This covers 7 crystals of space group P-3m1. The formation energy, density and mean nearest-neighbour distance in the table were all obtained from r2SCAN calculations in VASP.

```
crystal,formation energy (eV/atom),density (g/cm³),mean nearest-neighbour distance (Å)
Ta5VC6,-0.683,13.152,2.203
HfTi2N3,-1.963,8.544,2.160
Hf2CN4,-1.391,8.271,1.713
Y2SbTe2S,-1.179,5.757,2.986
Al2SbAs,-0.111,5.026,2.709
Sc9In2SnB3,-0.573,4.257,2.529
K2PtSi2,-0.065,2.937,2.646
```

Crystals with a higher formation energy mostly have a lower density, though not in every case. A case that breaks the pattern is Ta5VC6. Its formation energy is higher than that of Hf2CN4 (-0.683 eV/atom vs. -1.391 eV/atom), and still its density is higher, 13.152 g/cm³ against 8.271 g/cm³ for Hf2CN4. At the top end for formation energy is K2PtSi2 with -0.065 eV/atom. At the bottom is HfTi2N3 with -1.963 eV/atom.